We calculated the Fermi velocity and density of states near the Fermi level of 6 crystals of space group Pmm2 that contain tungsten. The method was PBE, and the program was CP2K 2026.2. The results fill the table below. Before these calculations, the structures had been relaxed with PBEsol. The mean atomic mass is not a calculated result. It follows directly from each formula.

| crystal | mean atomic mass (u) | mean Fermi velocity (×10⁵ m/s) | DOS within 0.2 eV of the Fermi level (states/eV per atom) |
|---|---|---|---|
| PtIrW2 | 188.75 | 5.6 | 0.467 |
| Ir2RuW | 167.34 | 5.1 | 0.575 |
| CuIrW2 | 155.86 | 4.0 | 0.638 |
| AgIrW2 | 166.94 | 3.9 | 0.653 |
| VWC2 | 64.70 | 3.0 | 0.722 |
| RuWCN | 77.73 | 3.1 | 0.749 |

Crystals with a higher Fermi velocity mostly have a lower density of states near the Fermi level. The rule is not strict, though. RuWCN and VWC2 go against the trend. The Fermi velocity is 3.1 ×10⁵ m/s for RuWCN and 3.0 ×10⁵ m/s for VWC2. But the density of states near the Fermi level is 0.749 states/eV per atom for RuWCN and 0.722 states/eV per atom for VWC2, so it is higher for RuWCN. The Fermi velocity ranges from 3.0 ×10⁵ m/s for VWC2 up to 5.6 ×10⁵ m/s for PtIrW2.